Computed c-axis Drude plasma energy, product of resistivity and mean free path, volume per atom and density for a set of crystals of three elements

We calculate the c-axis Drude plasma energy, product of resistivity and mean free path, volume per atom and density of 14 crystals of three elements with PBEsol, using VASP 6.6.1, and collect the results in the table below.

| crystal | structure | c-axis Drude plasma energy (eV) | resistivity × mean free path (×10⁻¹⁶ Ω m²) | volume per atom (Å³) | density (g/cm³) |
|---|---|---|---|---|---|
| TlCu2Te2 | I4/mmm | 2.2 | 23.1 | 23.512 | 8.29 |
| BaAlSi | P-6m2 | 2.4 | 20.3 | 26.869 | 3.96 |
| CdRhGe3 | I4mm | 3.4 | 13.6 | 18.180 | 7.91 |
| TiAl2Rh | P4/mmm | 3.9 | 9.9 | 14.546 | 5.84 |
| ZrTi2N3 | I4/mmm | 4.2 | 7.9 | 10.284 | 6.16 |
| Ti2AlPt | I4/mmm | 4.5 | 6.9 | 15.177 | 8.69 |
| HfMoN | P3m1 | 4.8 | 14.2 | 13.427 | 11.89 |
| Al2CuRu | P4/mmm | 5.0 | 12.1 | 13.069 | 6.94 |
| TiTaC | R3m | 5.1 | 10.1 | 13.262 | 10.05 |
| LaRu2Ge2 | I4/mmm | 5.5 | 16.2 | 18.322 | 8.81 |
| InAuPd2 | P-3m1 | 5.8 | 11.0 | 16.705 | 13.04 |
| NbWC | P3m1 | 6.1 | 10.6 | 13.006 | 12.29 |
| In4NiAg | P4/mmm | 6.4 | 10.9 | 21.153 | 8.19 |
| PtRhIr2 | I4/mmm | 8.5 | 4.0 | 14.149 | 20.02 |

In general, a higher c-axis Drude plasma energy goes with a higher density in this table. In4NiAg does not fit this tendency: its c-axis Drude plasma energy is higher than that of HfMoN (6.4 eV against 4.8 eV), yet its density is lower, 8.19 g/cm³ against 11.89 g/cm³. Of all entries, PtRhIr2 shows the highest c-axis Drude plasma energy (8.5 eV) and TlCu2Te2 the lowest (2.2 eV).